Calculated shear modulus, volume per atom, effective electron mass and transverse speed of sound of crystals that contain indium

Listed here are 13 crystals that contain indium together with their shear modulus, volume per atom, effective electron mass and transverse speed of sound, which were computed with PBE using VASP 6.6.1.

| crystal | shear modulus (GPa) | volume per atom (Å³) | electron mass (mₑ) | transverse speed of sound (km/s) |
|---|---|---|---|---|
| InTlTe2 (I4/mcm) | 10.6 | 34.71 | 0.2 | 1.244 |
| ZnAlInSe4 (I-4) | 19.8 | 26.47 | 0.2 | 2.057 |
| NaInF4 (R-3m) | 23.4 | 13.40 | 0.6 | 2.303 |
| Al2In2SbAsP2 (Pmm2) | 31.8 | 26.34 | 0.1 | 2.730 |
| ZnIn4CdO8 (F-43m) | 49.0 | 13.91 | 0.2 | 2.741 |
| AlGa2InO6 (Cm) | 43.3 | 11.55 | 0.2 | 2.827 |
| InAlN2 (R3m) | 74.5 | 13.25 | 0.1 | 3.742 |
| Y2ScInN4 (R-3m) | 100.3 | 13.49 | 0.4 | 4.065 |
| ScAl2InO6 (P-3m1) | 94.2 | 10.94 | 0.4 | 4.476 |
| YSc2InN4 (P2/m) | 115.9 | 12.72 | 0.3 | 4.508 |
| Sc2AlInN4 (P2/m) | 117.9 | 11.20 | 0.5 | 4.702 |
| Sc2AlInN4 (Cm) | 123.2 | 11.18 | 0.5 | 4.781 |
| Sc3InN4 (R-3m) | 123.1 | 11.91 | 0.4 | 4.807 |

- Of all the crystals in the table, Sc3InN4 shows the highest transverse speed of sound (4.807 km/s) and InTlTe2 the lowest (1.244 km/s).
- The shear modulus and the transverse speed of sound tend to rise together: where the shear modulus is higher, the transverse speed of sound is mostly higher too.
- ZnIn4CdO8 and AlGa2InO6 go against this: ZnIn4CdO8 has the higher shear modulus of the two (49.0 GPa against 43.3 GPa), yet its transverse speed of sound is lower (2.741 km/s against 2.827 km/s).